Crystals of the NiAs type: shear modulus, bulk modulus and lattice parameter a

The table below covers 11 crystals of the NiAs type and gives the shear modulus, bulk modulus and lattice parameter a of each. PET-OMAD-S calculations in UPET supply every value.

| crystal | shear modulus (GPa) | bulk modulus (GPa) | a (Å) |
|---|---|---|---|
| ScN | 131.4 | 191.70 | 3.121 |
| CdO | 25.5 | 133.23 | 3.263 |
| ScS | 55.0 | 97.17 | 3.557 |
| ScSe | 40.8 | 82.37 | 3.737 |
| GaSb | 7.7 | 62.76 | 4.015 |
| ScTe | 26.0 | 63.45 | 4.039 |
| AlSb | 17.1 | 66.64 | 4.107 |
| YTe | 28.6 | 61.92 | 4.109 |
| GeTe | 27.0 | 48.91 | 4.120 |
| HgTe | 5.2 | 52.00 | 4.140 |
| SnTe | 12.0 | 37.78 | 4.365 |

Crystals with a higher bulk modulus mostly have a smaller lattice parameter a. AlSb and GaSb run against this tendency: AlSb has the higher bulk modulus (66.64 GPa against 62.76 GPa), yet its lattice parameter a is larger (4.107 Å against 4.015 Å).